The maximum shift of a host atom, outward shift of the neighbours and maximum gap near the Fermi level shown below for 6 point defects in crystals that contain tin were calculated with PBEsol, with every run done in the unnamed code.

```
crystal    crystal structure                                                     defect  max. shift of a host atom (Å)  mean outward shift of neighbours (Å)  max. gap near the Fermi level (eV)
Na4SnO4                  P-1                  O vacancy (site 3 of 4), cell of 35 atoms                           0.57                                -0.281                                 1.4
Si4SnC5                   Cm                 Si vacancy (site 1 of 4), cell of 29 atoms                           0.25                                 0.185                                 0.6
SnSiO4                    P2                  O vacancy (site 4 of 6), cell of 35 atoms                           1.73                                -0.152                                 2.3
Ba2TiSnO6               Amm2                        Sn-on-Ti antisite, cell of 40 atoms                           0.13                                 0.102                                 2.4
Hf2GeSnO8               Immm  O vacancy (next to 1 Ge, 1 Hf and 1 Sn), cell of 35 atoms                           0.61                                 0.005                                 1.2
Si3SnO8                 C2/m        O vacancy (next to 2 Si and 1 Sn), cell of 47 atoms                           0.45                                -0.064                                 3.2
```

The outward shift of the neighbours ranges from -0.281 Å for the O vacancy in Na4SnO4 to 0.185 Å for the Si vacancy in Si4SnC5. There is a general trend for the maximum shift of a host atom to fall as the outward shift of the neighbours rises, although it does not hold for every crystal. The Si vacancy in Si4SnC5 goes against the trend when set beside the Sn-on-Ti antisite in Ba2TiSnO6. Its outward shift of the neighbours is larger, 0.185 Å against 0.102 Å, while its maximum shift of a host atom is larger, 0.25 Å against 0.13 Å.